# Comparing crystals of space group I-42m by maximum atomic spin moments

In this example, VASP 6.6.1 and PBEsol were used to calculate the maximum atomic spin moments for 6 crystals of space group I-42m, and the results are collected in the table below. Only the mean atomic mass is not calculated here. It is simply derived from the formula of each crystal.

```
crystal	mean atomic mass (u)	max. spin moment of an atom (μB)
Na2MnGeS4	37.7	4.16
MnAg2SnS4	64.7	4.09
MnCu2SnS4	53.6	4.00
MnAu2SnS4	87.0	3.91
Cs6ZnFeCl10	70.7	3.36
FeAg2SnS4	64.8	3.11
```

- Next, compare maximum atomic spin moment and mean atomic mass. In this table, a larger maximum atomic spin moment usually goes along with a lower mean atomic mass.
- Not every pair follows it. Compare MnAu2SnS4 and FeAg2SnS4: the maximum atomic spin moment of MnAu2SnS4 is 3.91 μB, that of FeAg2SnS4 is 3.11 μB, but for the mean atomic mass we find 87.0 u for MnAu2SnS4 and 64.8 u for FeAg2SnS4, so the mean atomic mass of MnAu2SnS4 is higher.
- Here is a series in which only one element moves down its group: MnCu2SnS4 4.00 μB, MnAg2SnS4 4.09 μB, MnAu2SnS4 3.91 μB. The maximum atomic spin moment neither rises nor falls all the way through.
- The largest maximum atomic spin moment belongs to Na2MnGeS4, at 4.16 μB. At the other end sits FeAg2SnS4, whose maximum atomic spin moment of 3.11 μB is the smallest in the table.